Crystals of space group P-6m2: volume per atom and effective electron mass

Calculations with LDA in VASP provide the volume per atom and effective electron mass of 9 crystals of space group P-6m2, which are given in the table below.

```
crystal,volume per atom (Å³),electron mass (mₑ)
CsBa2PI2,40.489,0.38
Mg2IBr3,31.183,0.26
YZn3As2P,24.545,0.08
MgCdPF,19.603,0.21
NaTaSeS,18.067,0.45
Lu2GaBiO6,13.599,0.63
Lu2ScAlO6,11.653,0.81
Lu2AlGaO6,11.312,0.42
BN,8.631,0.82
```

As the effective electron mass increases, the volume per atom mostly decreases. An exception is CsBa2PI2. Its effective electron mass of 0.38 mₑ exceeds the 0.08 mₑ of YZn3As2P, but its volume per atom, 40.489 Å³, is larger than that of YZn3As2P, 24.545 Å³. Comparing Lu2GaBiO6 with Lu2AlGaO6 yields one more exception: the effective electron mass is larger for Lu2GaBiO6 (0.63 mₑ) than for Lu2AlGaO6 (0.42 mₑ), but the volume per atom of Lu2GaBiO6 (13.599 Å³) is larger than that of Lu2AlGaO6 (11.312 Å³). A mean volume per atom of 28.212 Å³ is found for the 3 crystals that contain phosphorus, compared with 15.741 Å³ for the rest.